This page collects lattice parameter a and density of states near the Fermi level for 9 crystals of space group P3m1 that contain selenium. All values come from PBE+D3(BJ) calculations in VASP 6.6.1.

```
crystal      a (Å)  DOS within 0.2 eV of the Fermi level (states/eV per atom)
TaNbSe2S2   3.3614                                                        0.8
NbReTe2Se2  3.4846                                                        0.8
Nb3Te4Se2   3.5549                                                        0.7
NbPtSe2S2   3.5137                                                        0.5
ZrWTe2Se2   3.4542                                                        0.5
HfMoTeSe3   3.4443                                                        0.4
NbSn2SeS5   3.5865                                                        0.3
InCuSeS     4.0091                                                        0.2
ZrHfPtSe6   3.7240                                                        0.1
```

The table shows a tendency for density of states near the Fermi level to fall where lattice parameter a rises. The tendency does not hold for Nb3Te4Se2 and HfMoTeSe3. With 3.5549 Å against 3.4443 Å, Nb3Te4Se2 has the larger lattice parameter a, yet its density of states near the Fermi level (0.7 states/eV per atom) is higher than that of HfMoTeSe3 (0.4 states/eV per atom).